The table lists the effective hole mass, effective electron mass and minimum direct gap of 12 crystals of space group P1, calculated with PBEsol in GPAW.

| crystal | hole mass (mₑ) | electron mass (mₑ) | minimum direct gap (eV) |
|---|---|---|---|
| Na6AsPSe4S4 | 0.8 | 0.50 | 0.97 |
| ScAlGa4In2Se12 | 0.8 | 0.18 | 0.85 |
| ZnGa2CdCu2S6 | 0.3 | 0.11 | 0.46 |
| TeH2O3 | 2.5 | 0.86 | 3.60 |
| BaPb2As2O8 | 1.6 | 0.48 | 3.55 |
| ZrHf2Si3N8 | 1.5 | 1.05 | 2.60 |
| Zr3HfSe8 | 0.3 | 0.83 | 0.60 |
| HfSiSnO6 | 3.8 | 0.61 | 3.36 |
| Al3Ga4As7 | 0.1 | 0.06 | 1.03 |
| GeSeS | 0.5 | 0.73 | 1.85 |
| Ga2TeSe2 | 0.3 | 0.13 | 1.06 |
| HfSiCO6 | 2.6 | 2.01 | 4.65 |

In general, where the effective hole mass is larger, the minimum direct gap is larger too. Compare ScAlGa4In2Se12 and Ga2TeSe2. The effective hole mass of ScAlGa4In2Se12 is larger, 0.8 mₑ against 0.3 mₑ, yet its minimum direct gap of 0.85 eV is smaller than the 1.06 eV of Ga2TeSe2.

The pair of ZnGa2CdCu2S6 and Al3Ga4As7 likewise runs against the trend. Although ZnGa2CdCu2S6 has a larger effective hole mass (0.3 mₑ, against 0.1 mₑ), its minimum direct gap is smaller, at 0.46 eV compared with 1.03 eV for Al3Ga4As7. The minimum direct gap ranges from 0.46 eV for ZnGa2CdCu2S6 up to 4.65 eV for HfSiCO6. Splitting the table, the 4 crystals that contain oxygen give a mean minimum direct gap of 3.79 eV, the remaining ones 1.18 eV.